Here 8 crystals of space group P2/m that contain molybdenum are set side by side by their Young's modulus, minimum optical phonon frequency and longitudinal speed of sound. Every value was computed with PET-MAD-S 1.6 using UPET.

| crystal | Young's modulus (GPa) | min. optical phonon at Γ (cm⁻¹) | longitudinal speed of sound (km/s) |
|---|---|---|---|
| TiTaMo2 | 146.8 | 125.2 | 4.7 |
| TaRe2Mo | 208.8 | 75.3 | 4.3 |
| Hf3Mo3CN5 | 227.2 | −228.1 | 5.6 |
| TaWMo2 | 243.4 | 126.0 | 4.8 |
| W3Mo5 | 262.2 | 108.0 | 5.0 |
| Ti2NbMoN4 | 348.1 | −287.8 | 8.0 |
| Ti2NbMoC4 | 384.1 | 63.3 | 8.3 |
| HfTiMo2N4 | 423.9 | −116.5 | 7.3 |

At one end of the range stands TaWMo2, whose minimum optical phonon frequency of 126.0 cm⁻¹ is the highest here. At the other end is Ti2NbMoN4, with −287.8 cm⁻¹. There is a general trend linking the two properties. Crystals whose longitudinal speed of sound is higher mostly have a minimum optical phonon frequency that is lower. TaWMo2 and TaRe2Mo go against the tendency: TaWMo2 has the higher longitudinal speed of sound of the two (4.8 km/s against 4.3 km/s), while its minimum optical phonon frequency is higher (126.0 cm⁻¹ against 75.3 cm⁻¹). The table lists phonon frequencies, and where one of them is negative, it represents an imaginary frequency. That is a sign that this form of the structure is not stable.